**Distance to the site's neighbours and change in volume per atom of point defects in crystals that contain zinc**

The following table holds calculated values. It gives the distance to the site's neighbours and change in volume per atom for 17 point defects in crystals that contain zinc. The calculations used PBEsol in VASP.

\begin{tabular}{lrrrr}
\hline
crystal & crystal structure & defect & mean distance to neighbours (Å) & change in volume (\%) \\
\hline
SrHfZn4Sb4 & P2/m & 12.5\% In & 3.0069 & 2.66 \\
La2Zn2SbAsO2 & P4mm & In-doped, cell of 32 atoms & 2.8965 & 1.63 \\
Zn6Te5Se & P31m & 5.56\% In & 2.8123 & 2.31 \\
MgZnSnSe4 & I-4 & Na-doped, cell of 35 atoms & 2.7786 & 1.07 \\
Zn4Te3Se & Amm2 & 25\% Ga & 2.7023 & 4.49 \\
Mg3Zn5Te8 & Pmm2 & Al-doped, cell of 32 atoms & 2.6868 & 1.22 \\
Zn6TeS5 & P3m1 & Br-doped, cell of 48 atoms & 2.6349 & 1.93 \\
Mg3ZnTe2S2 & Cmm2 & Se-doped, cell of 32 atoms & 2.5741 & 0.94 \\
Zn2SiGeP4 & I-4 & Sn-doped, cell of 32 atoms & 2.4752 & 2.22 \\
Mg3ZnS4 & Pm-3m & Al-doped, cell of 32 atoms & 2.4726 & 0.35 \\
MgZnCd4S6 & P3m1 & Ag-doped, cell of 48 atoms & 2.4689 & -0.52 \\
ZnS & wurtzite & 12.5\% Ga & 2.4325 & 2.64 \\
Mg2ZnSi2GeP6 & Cm & 16.7\% S & 2.3802 & 0.13 \\
Zn3CdHg2S6 & P3m1 & Ga-doped, cell of 36 atoms & 2.3657 & 1.38 \\
Zn2SeS & P3m1 & 11.1\% P & 2.2957 & -0.87 \\
ZnCdO2 & P3m1 & 25\% Mg & 2.0106 & 0.13 \\
ZnCdSn2O6 & R3 & Cr-doped, cell of 40 atoms & 1.9403 & -1.62 \\
\hline
\end{tabular}

Among these crystals, the change in volume per atom is largest for Zn4Te3Se with 25% Ga (4.49 %). It is smallest for Cr-doped ZnCdSn2O6 (-1.62 %). Where the distance to the site's neighbours is larger, the change in volume per atom is usually larger too. Compare Na-doped MgZnSnSe4 with ZnS with 12.5% Ga. The distance to the site's neighbours is larger for Na-doped MgZnSnSe4 (2.7786 Å against 2.4325 Å). The change in volume per atom is smaller for Na-doped MgZnSnSe4 (1.07 % against 2.64 %). This runs against the tendency. Consider the 4 crystals that contain cadmium. Their change in volume per atom has a mean of -0.16 %. The other crystals have a mean change in volume per atom of 1.59 %.